## Change in volume per atom and distance to the site's neighbours across a set of point defects in crystals that contain indium

We take 16 point defects in crystals that contain indium and compare their change in volume per atom and distance to the site's neighbours, calculated with LDA using VASP.

```
crystal	crystal structure	defect	change in volume (%)	mean distance to neighbours (Å)
In2CoNi	P4/mmm	25% Al	4.21	2.7587
ScAlInN3	P3m1	Pb-doped, cell of 24 atoms	2.43	2.3640
TiMnIn2O6	P-6m2	Sn-doped, cell of 30 atoms	1.82	2.4263
AlInO3	R3c	Zn-doped, cell of 40 atoms	1.81	2.0425
In2AsP	P-4m2	6.25% Pb	1.52	2.6797
Al2InN3	Cmc2_1	Zn-doped, cell of 24 atoms	1.03	2.0055
GaInSb2	Cm	16.7% Cd	0.73	2.7429
Al2In2As3P	R3m	Mg-doped, cell of 32 atoms	0.51	2.5347
AlIn3N4	P3m1	C-doped, cell of 32 atoms	0.36	2.1261
InP	zinc blende	Hg-doped, cell of 32 atoms	-0.26	2.5100
Sc3InN4	Cmmm	Sn-doped, cell of 32 atoms	-0.44	2.2222
Al2In2Sb3As	R3m	Cd-doped, cell of 32 atoms	-0.54	2.7030
In2S3	R-3c	Ge-doped, cell of 30 atoms	-0.64	2.5283
GaIn5P6	Pm	Ge-doped, cell of 24 atoms	-0.69	2.3925
Al2Ga2InP5	Imm2	10% Si	-0.73	2.2767
In4Sb3N	Amm2	8.33% Si	-1.77	2.5619
```

Looking at distance to the site's neighbours, the range runs from 2.0055 Å for Zn-doped Al2InN3 up to 2.7587 Å for In2CoNi with 25% Al. There is no clear pattern between distance to the site's neighbours and change in volume per atom across these crystals. For the 3 crystals that contain antimony, the mean distance to the site's neighbours comes to 2.6693 Å. The others average 2.3744 Å. Same distance to the site's neighbours roughly, 2.3640 Å for Pb-doped ScAlInN3 and 2.3925 Å for Ge-doped GaIn5P6, but a clear gap in change in volume per atom, 2.43 % against -0.69 %.